**Table of minimum direct gap, estimated Vickers hardness and transverse speed of sound for crystals of space group P-43m**

This table lists minimum direct gap, estimated Vickers hardness and transverse speed of sound for 17 crystals of space group P-43m. All values were calculated with PBE in VASP 6.6.1.

| crystal | minimum direct gap (eV) | estimated Vickers hardness (GPa) | transverse speed of sound (km/s) |
|---|---|---|---|
| InB3N4 | 3.40 | 21.38 | 5.234 |
| Al3BN4 | 3.36 | 21.97 | 6.671 |
| GaAl3N4 | 3.32 | 17.44 | 5.423 |
| Al3InN4 | 2.41 | 14.59 | 4.677 |
| Al3InP4 | 1.79 | 6.39 | 3.755 |
| B4PN3 | 1.71 | 39.44 | 8.949 |
| Al4As3P | 1.38 | 6.28 | 3.546 |
| Ga4AsP3 | 1.16 | 7.31 | 3.353 |
| Ga3InN4 | 0.83 | 12.83 | 3.709 |
| Al3InSb4 | 0.78 | 3.96 | 2.422 |
| Si5Sn3 | 0.65 | 6.28 | 3.226 |
| Al3GaSb4 | 0.61 | 4.38 | 2.572 |
| Ga3BAs4 | 0.59 | 7.46 | 3.101 |
| Al4SbP3 | 0.57 | 6.19 | 3.748 |
| AlIn3N4 | 0.45 | 9.75 | 3.252 |
| Si7Ge | 0.42 | 9.21 | 4.763 |
| Ga4SbP3 | 0.34 | 6.53 | 3.111 |

The transverse speed of sound ranges from 2.422 km/s for Al3InSb4 to 8.949 km/s for B4PN3. A higher transverse speed of sound tends to go with a higher estimated Vickers hardness. Compare Al4SbP3 with Ga3BAs4. The transverse speed of sound of Al4SbP3, 3.748 km/s, is higher than the 3.101 km/s of Ga3BAs4. The estimated Vickers hardness of Al4SbP3, 6.19 GPa, is lower than the 7.46 GPa of Ga3BAs4. This goes against the tendency. The 4 crystals that contain boron have a mean transverse speed of sound of 5.989 km/s. The others have a mean of 3.658 km/s.